### Results for crystals that contain magnesium: mean nearest-neighbour distance and band gap

For 8 crystals that contain magnesium, I calculated the mean nearest-neighbour distance and band gap with LDA, using CP2K. The values are collected below. The mean atomic mass requires no calculation beyond the formula itself.

```
crystal	mean nearest-neighbour distance (Å)	band gap (eV)	mean atomic mass (u)
MgCl2 (CdI2 type)	2.5009	4.76	31.74
Mg3SeS2 (I-4m2)	2.4678	2.65	36.00
Mg4SiSn (P4/mmm)	2.7899	0.00	40.67
Mg4TeSeS2 (P3m1)	2.5036	1.14	45.99
MgZn2CdSeS3 (Cm)	2.3623	1.52	55.33
Mg2Sn (antifluorite)	2.9027	0.00	55.77
MgCdSe2 (P3m1)	2.5809	1.16	73.66
Mg3ZnTe4 (P-43m)	2.6858	1.84	81.09
```

MgCl2 and Mg4TeSeS2 have nearly the same mean nearest-neighbour distance (2.5009 Å and 2.5036 Å), but clearly different band gaps (4.76 eV and 1.14 eV). On the whole, the band gap runs against the mean nearest-neighbour distance: where the mean nearest-neighbour distance is larger, the band gap is usually smaller. This does not hold for MgCl2 and MgZn2CdSeS3. Although the mean nearest-neighbour distance of MgCl2 is larger (2.5009 Å compared with 2.3623 Å), its band gap is larger (4.76 eV compared with 1.52 eV). Mg3ZnTe4 and Mg4TeSeS2 form a further exception: Mg3ZnTe4 has the larger mean nearest-neighbour distance (2.6858 Å against 2.5036 Å), yet its band gap of 1.84 eV is larger than the 1.14 eV of Mg4TeSeS2.